What follows is a table of 8 crystals that contain magnesium. For each, the band gap, density, effective hole mass and volume per atom come from calculations with AM05, carried out in Quantum ESPRESSO.

```
crystal     structure  band gap (eV)  density (g/cm³)  hole mass (mₑ)  volume per atom (Å³)
BaMg2Sb2        P-3m1           0.85             4.47            0.23                31.904
Mg2GeO4        spinel           3.18             4.32            0.89                10.173
MgS         rock salt           2.73             2.67            0.49                17.537
MgBeCd2Te4       P3m1           1.26             5.08            0.31                31.417
MgZn2BeTe4       P3m1           1.69             5.00            0.33                27.991
MgSe        rock salt           1.81             4.22            0.35                20.326
MgO         rock salt           4.56             3.55            0.84                 9.429
MgTe        rock salt           0.45             4.87            0.44                25.910
```

As a rule of thumb, the volume per atom runs against the effective hole mass here. A crystal whose effective hole mass is larger mostly has a volume per atom that is smaller. Compare Mg2GeO4 and MgO: the effective hole mass is larger for Mg2GeO4 (0.89 mₑ, against 0.84 mₑ), while the volume per atom is larger (10.173 Å³, against 9.429 Å³). Going down a group of the periodic table for one element, as in MgO 0.84 mₑ, MgS 0.49 mₑ, MgSe 0.35 mₑ, MgTe 0.44 mₑ, the effective hole mass changes without a uniform trend.